Below are the effective electron mass, volume per atom, density and band gap for 9 crystals that contain magnesium, calculated with PBEsol as implemented in VASP.

| crystal | electron mass (mₑ) | volume per atom (Å³) | density (g/cm³) | band gap (eV) |
|---|---|---|---|---|
| Mg3BeGe4P8 (C2) | 0.29 | 20.773 | 3.099 | 0.961 |
| MgZnC2N4 (P2/m) | 0.59 | 10.657 | 3.306 | 1.896 |
| Y4MgZnS8 (F-43m) | 0.31 | 23.480 | 3.545 | 1.038 |
| KMgNiIO6 (P312) | 0.75 | 15.023 | 3.813 | 1.225 |
| MgCd4Te3Se2 (I-4m2) | 0.07 | 31.219 | 5.397 | 0.709 |
| Mg2AlIn3O8 (R-3m) | 0.27 | 12.004 | 5.415 | 2.110 |
| Mg2HfSnO6 (P4/mmm) | 0.25 | 12.919 | 5.679 | 0.796 |
| Mg2HfSnO6 (I4/m) | 0.30 | 11.954 | 6.137 | 2.173 |
| Mg3Hg2O5 (R-3m) | 0.17 | 11.279 | 8.158 | 0.338 |

Of all the entries, Mg2HfSnO6 (I4/m) shows the largest band gap (2.173 eV) and Mg3Hg2O5 the smallest (0.338 eV). There is a general tendency for the band gap to be larger where the effective electron mass is larger, with some exceptions. One pair that goes against the trend is Y4MgZnS8 and Mg2AlIn3O8. The effective electron mass is 0.31 mₑ for Y4MgZnS8 and 0.27 mₑ for Mg2AlIn3O8, while the band gap is 1.038 eV and 2.110 eV, so the band gap of Y4MgZnS8 is smaller despite its larger effective electron mass.

Keep in mind that this kind of calculation says nothing about whether every one of these crystals can be made. Some are known only on paper.